# Results for point defects in crystals that contain aluminium: maximum shift of a host atom and outward shift of the neighbours

The following 8 point defects in crystals that contain aluminium were calculated with PBE in the unnamed code, and the table gives their maximum shift of a host atom and outward shift of the neighbours.

| crystal | crystal structure | defect | max. shift of a host atom (Å) | mean outward shift of neighbours (Å) |
|---|---|---|---|---|
| Al2S3 | Cc | Al vacancy (site 2 of 2), cell of 29 atoms | 1.034 | −0.27 |
| AlInHgSe2S2 | C2 | Hg vacancy, cell of 34 atoms | 0.331 | −0.23 |
| AlIn6 | C2/m | Al vacancy, cell of 34 atoms | 0.226 | −0.08 |
| Al4SbAs2P | P-42m | As-on-Sb antisite, cell of 64 atoms | 0.138 | −0.14 |
| TiAlWC | R3m | C vacancy, cell of 27 atoms | 0.073 | −0.04 |
| GaAlAs2 | R3m | Ga-on-As antisite (next to 1 Al and 3 Ga), cell of 64 atoms | 0.056 | 0.00 |
| YAlO3 | Pnma | O vacancy (4-fold site), cell of 39 atoms | 0.038 | −0.01 |
| AlGaBAs3 | P3m1 | Al-on-Ga antisite, cell of 24 atoms | 0.005 | 0.00 |

A larger outward shift of the neighbours mostly goes with a smaller maximum shift of a host atom in this set. A counterexample is the Al vacancy in AlIn6 against the As-on-Sb antisite in Al4SbAs2P: its outward shift of the neighbours is larger (−0.08 Å against −0.14 Å), but its maximum shift of a host atom of 0.226 Å is larger than the 0.138 Å of the As-on-Sb antisite in Al4SbAs2P.